The table lists the density and maximum zone-centre phonon frequency without LO shift of 7 crystals of space group I4/mmm, calculated with MACE-MPA-0 in MACE. Unlike the other columns, the mean atomic mass was not calculated but taken from the formula.

```
crystal	mean atomic mass (u)	density (g/cm³)	max. phonon at Γ, no LO shift (cm⁻¹)
ZnAl2O4	26.19	3.9	887
Li2La2Si3O10	31.53	4.9	1047
Zn2SiO4	31.83	5.6	819
P2TeO2	44.31	5.0	380
YAlIn2N4	50.19	6.7	509
Ba2TiTe4	118.99	5.4	165
Hf2Ag	154.95	12.5	147
```

- The maximum zone-centre phonon frequency without LO shift is highest for Li2La2Si3O10 and lowest for Hf2Ag.
- A higher mean atomic mass generally goes with a lower maximum zone-centre phonon frequency without LO shift, although not in every case.
- Li2La2Si3O10 and ZnAl2O4 run against this tendency. Li2La2Si3O10 has the higher mean atomic mass of the two (31.53 u against 26.19 u), yet its maximum zone-centre phonon frequency without LO shift is higher (1047 cm⁻¹ against 887 cm⁻¹).